Crystals that contain antimony: Poisson's ratio and shear modulus

For 16 crystals that contain antimony, the Poisson's ratio and shear modulus listed here come from calculations with PBEsol, carried out in VASP. The mean atomic mass shown alongside follows from the formula alone and is not a calculated result.

```
crystal,structure,mean atomic mass (u),Poisson's ratio,shear modulus (GPa)
LuScNi2Sb2,R3m,96.8,0.2390,69.86
LuY3Pt4Sb4,P-43m,142.4,0.2934,53.77
Ga4SbAs2P,P3m1,72.7,0.2587,37.70
Ga5Sb3P2,R3m,77.6,0.2494,36.46
Al5Sb3AsP,Cm,60.6,0.2728,33.21
Ga3Sb2As,I-4m2,87.9,0.2539,32.92
Ga2InSbAs2,I-4m2,87.6,0.2654,31.99
Al2GaInB2Sb6,C2,82.6,0.2850,31.26
Al5Sb4P,Imm2,65.3,0.2731,31.20
SnSbClO2,Cmcm,61.6,0.2955,28.88
AlGa2InSb3P,Pm,84.7,0.2829,27.34
ZnSiBiSb,I2_12_12_1,106.1,0.2873,25.17
GaIn3Sb3P,Pm,101.3,0.3007,22.18
In2SbP,R-3m,95.6,0.3494,22.16
InSb,Cmcm,118.3,0.3009,21.55
InNi2Sb,Heusler,88.5,0.4651,8.87
```

- Of all the crystals listed, LuScNi2Sb2 has the highest shear modulus, namely 69.86 GPa, and InNi2Sb the lowest, namely 8.87 GPa.
- As a rule, crystals with a higher shear modulus here have a lower Poisson's ratio, though the pattern is not without exceptions.
- The trend does not always hold. LuY3Pt4Sb4 has a higher shear modulus than Ga2InSbAs2 (53.77 GPa against 31.99 GPa), yet its Poisson's ratio is higher: 0.2934 compared with 0.2654.
- Taken as a group, the 7 crystals that contain indium reach an average shear modulus of 23.62 GPa, whereas the rest average 38.80 GPa.